Calculated values of ionisation energy, electron affinity and minimum direct gap for 11 single layers follow. Method: PBEsol. Program: GPAW 26.7.0. The structures used here were first relaxed with PBE+D3(BJ).

| crystal | ionisation energy (eV) | electron affinity (eV) | minimum direct gap (eV) |
|---|---|---|---|
| ZrP2H2O6 | 6.4 | 2.4 | 4.0 |
| YIO | 6.3 | 2.8 | 3.9 |
| InTe | 5.5 | 4.0 | 1.6 |
| InSe | 5.8 | 4.2 | 1.7 |
| Sc2CdSe4 | 5.5 | 4.3 | 1.3 |
| Bi2TeSe2 | 5.7 | 4.6 | 1.3 |
| PtSnSe4 | 5.5 | 4.7 | 1.2 |
| BiSbTeSe2 | 5.6 | 4.8 | 1.2 |
| PtSnS4 | 6.1 | 4.9 | 1.7 |
| ZrHfS4 | 6.4 | 5.4 | 1.0 |
| ScInS3 | 6.5 | 5.9 | 0.8 |

- A larger minimum direct gap mostly goes with a smaller electron affinity in this table.
- One case against the trend: for PtSnS4 the minimum direct gap is 1.7 eV and the electron affinity is 4.9 eV, for Sc2CdSe4 the minimum direct gap is 1.3 eV and the electron affinity is 4.3 eV. The larger minimum direct gap here comes with the larger electron affinity.
- ScInS3 sits at the bottom in minimum direct gap with 0.8 eV. ZrP2H2O6 sits at the top with 4.0 eV.